The density and refractive index of 8 crystals that contain arsenic follow. They were calculated with the unnamed code, using r2SCAN.

| crystal | density (g/cm³) | long-wavelength refractive index |
|---|---|---|
| ZnSiAs2 (I-42d) | 4.71 | 3.3 |
| Ga2AsP (Cm) | 4.75 | 3.2 |
| Ga4AsP3 (R3m) | 4.45 | 3.1 |
| Al3InAs4 (P-43m) | 4.26 | 3.0 |
| B4AsP3 (R3m) | 3.60 | 3.0 |
| Li9SbAs2 (Immm) | 3.01 | 2.8 |
| Al4AsP3 (R3m) | 2.71 | 2.7 |
| Li3As (Fm-3m) | 2.79 | 2.7 |

There is a positive tendency. Where the density is higher, the refractive index is mostly higher too. Not every pair fits. For Ga2AsP the density is 4.75 g/cm³ and the refractive index is 3.2. For ZnSiAs2 they are 4.71 g/cm³ and 3.3. The refractive index of Ga2AsP is lower, although its density is higher. Series: B4AsP3 3.60 g/cm³, Al4AsP3 2.71 g/cm³, Ga4AsP3 4.45 g/cm³. One element is replaced by the next one down its group. The density shows no steady trend.